## Table of mean nearest-neighbour distance and density for crystals of space group P4/mmm

The table below lists the mean nearest-neighbour distance and density of 8 crystals of space group P4/mmm, calculated with PBEsol in VASP. The column with the mean atomic mass needs no calculation, since the formula fixes it.

| crystal | mean nearest-neighbour distance (Å) | density (g/cm³) | mean atomic mass (u) |
|---|---|---|---|
| KNaF2 | 2.523 | 2.6 | 25.0 |
| ZrTiCd2O6 | 2.098 | 6.1 | 46.0 |
| TaO2F | 1.956 | 6.4 | 58.0 |
| Zr3HfS8 | 2.671 | 5.0 | 59.1 |
| CeHfO4 | 2.226 | 9.0 | 63.8 |
| CoRu7 | 2.611 | 12.3 | 95.8 |
| AgSbTe2 | 2.984 | 7.4 | 121.2 |
| InAu6Sn | 2.939 | 16.1 | 176.9 |

The density and the mean atomic mass broadly follow each other in this table: where one is higher, the other is mostly higher. Compare ZrTiCd2O6 and Zr3HfS8: ZrTiCd2O6 has a higher density, 6.1 g/cm³ against 5.0 g/cm³, and still its mean atomic mass of 46.0 u is lower than the 59.1 u of Zr3HfS8. Density is the mean atomic mass divided by the volume per atom. The atoms of Zr3HfS8 are heavier than those of ZrTiCd2O6, yet Zr3HfS8 is less dense, because its volume per atom of 19.6 Å³ is larger than the 12.6 Å³ of ZrTiCd2O6. Of all entries, InAu6Sn has the highest density (16.1 g/cm³), while KNaF2 has the lowest (2.6 g/cm³).